The table holds calculated density and formation energy for 9 crystals of space group Pm that contain gold. The method was r2SCAN, and the program was VASP.

```
crystal       density (g/cm³)  formation energy (eV/atom)
In2Ag2Au3Si3              9.7                        0.16
In5Ag2Au3                10.6                       -0.14
In4Au4Sn3Sb               9.7                       -0.16
In5AgAu4                 11.2                       -0.17
K6Au2Si5Ge3               3.5                       -0.24
LiAuH2S2                  4.6                       -0.39
NaAuH2S2                  4.5                       -0.39
RbAuH2S2                  4.4                       -0.43
KAuH2S2                   4.2                       -0.43
```

The density ranges from 3.5 g/cm³ for K6Au2Si5Ge3 to 11.2 g/cm³ for In5AgAu4. Crystals with a higher formation energy mostly have a higher density as well. In2Ag2Au3Si3 has a higher formation energy than In5AgAu4 (0.16 eV/atom against -0.17 eV/atom). Yet its density is lower: 9.7 g/cm³ against 11.2 g/cm³. K6Au2Si5Ge3 and RbAuH2S2 give a second exception. K6Au2Si5Ge3 has the higher formation energy, -0.24 eV/atom against -0.43 eV/atom. Yet its density is lower, at 3.5 g/cm³ against 4.4 g/cm³ for RbAuH2S2. Split the table in two. The 4 crystals that contain indium have a mean density of 10.3 g/cm³. The rest have 4.2 g/cm³. In the series LiAuH2S2 4.6 g/cm³, NaAuH2S2 4.5 g/cm³, KAuH2S2 4.2 g/cm³, RbAuH2S2 4.4 g/cm³, one element moves down its group. The density shows no steady rise or fall.